For 10 crystals of space group C2, I give the band gaps below. These are calculated values, obtained with PBE as implemented in CP2K. I used structures that had already been relaxed with PBEsol. The mean atomic mass is not a calculated result. It follows directly from the formula.

\begin{tabular}{lrr}
\hline
crystal & band gap (eV) & mean atomic mass (u) \\
\hline
ZrSi2O6 & 5.338 & 27 \\
HfSi2O6 & 5.261 & 37 \\
TiSi2O6 & 4.289 & 22 \\
V2ZnO6 & 2.545 & 29 \\
WSi3O8 & 1.251 & 33 \\
MgZn3Hg2O6 & 0.000 & 60 \\
TiMoSi3Ge & 0.000 & 50 \\
TiNbSi2Ge2 & 0.000 & 57 \\
ZrTiSi2Ge2 & 0.000 & 57 \\
TaNb3Bi4 & 0.000 & 162 \\
\hline
\end{tabular}

I see no consistent direction for the band gap in the series TiSi2O6 4.289 eV, ZrSi2O6 5.338 eV, HfSi2O6 5.261 eV, where one element moves down its group. I see a tendency for a higher mean atomic mass to go with a smaller band gap. It is not without exceptions. HfSi2O6 and V2ZnO6 do not fit the tendency. With 37 u against 29 u, HfSi2O6 has the higher mean atomic mass, while its band gap of 5.261 eV is larger than the 2.545 eV of V2ZnO6. For the 6 entries that contain oxygen, the mean band gap comes to 3.114 eV. For the others it is 0.000 eV.

Caveat: calculations of this kind say nothing about whether all of these crystals can be made, and some have only been described on paper.